# Layer spacing and density of states near the Fermi level across sheets that contain molybdenum

The table we put together listed the layer spacing and density of states near the Fermi level of 9 sheets that contain molybdenum, all calculated with PBE+D3(BJ) in VASP.

```
crystal          form  layer spacing (Å)  DOS within 0.2 eV of the Fermi level (states/eV per atom)
MoTe2        2 layers               6.68                                                      0.309
HfMoS4       2 layers               5.92                                                      0.513
TaMoAs2I2    2 layers               6.37                                                      0.413
TaMo2SeS5    2 layers               5.96                                                      0.370
NbMoSeS3     2 layers               5.99                                                      0.482
MoPI         5 layers               6.20                                                      0.337
TiVMo2Te8    2 layers              13.02                                                      0.515
TiMoSe4      3 layers               6.27                                                      0.560
HfW2MoSe4S4  2 layers               6.13                                                      0.383
```

The highest density of states near the Fermi level in the table belonged to TiMoSe4 (0.560 states/eV per atom), and the lowest density of states near the Fermi level belonged to MoTe2 (0.309 states/eV per atom). The densities of states near the Fermi level and layer spacings in the table did not line up in any clear way. For HfMoS4 and TiVMo2Te8 the density of states near the Fermi level was practically the same (0.513 states/eV per atom and 0.515 states/eV per atom), while the layer spacing was not, with 5.92 Å for HfMoS4 and 13.02 Å for TiVMo2Te8.